## Crystals of space group I-4: calculated volume per atom and bulk modulus

This section collects the volume per atom and bulk modulus of 9 crystals of space group I-4. Every value was obtained from MACE-MPA-0 calculations carried out in MACE.

\begin{tabular}{lrr}
\hline
crystal & volume per atom (Å³) & bulk modulus (GPa) \\
\hline
HfSi2SnO8 & 9.998 & 214.9 \\
ZrHfGe2O8 & 10.715 & 210.3 \\
AlNO4 & 11.343 & 65.6 \\
Ta2GeSnO8 & 11.472 & 155.0 \\
Ge5SnN8 & 12.405 & 171.3 \\
Cu4SiSnO8 & 12.498 & 101.6 \\
ScAlIn2N4 & 14.201 & 126.0 \\
Al4Sb2AsP & 25.398 & 66.0 \\
AlCd2CuSe4 & 25.919 & 49.5 \\
\hline
\end{tabular}

The two ends of the range in bulk modulus are marked by HfSi2SnO8, with 214.9 GPa, and by AlCd2CuSe4, with 49.5 GPa. On the whole, the volume per atom runs against the bulk modulus, with crystals of higher bulk modulus mostly showing a smaller volume per atom. A counterexample is provided by ScAlIn2N4, whose bulk modulus of 126.0 GPa is higher than the 65.6 GPa of AlNO4, while its volume per atom of 14.201 Å³ is larger than that of AlNO4, which is 11.343 Å³. Although the bulk modulus of AlNO4 (65.6 GPa) is close to that of Al4Sb2AsP (66.0 GPa), the volume per atom is 11.343 Å³ for the one and 25.398 Å³ for the other.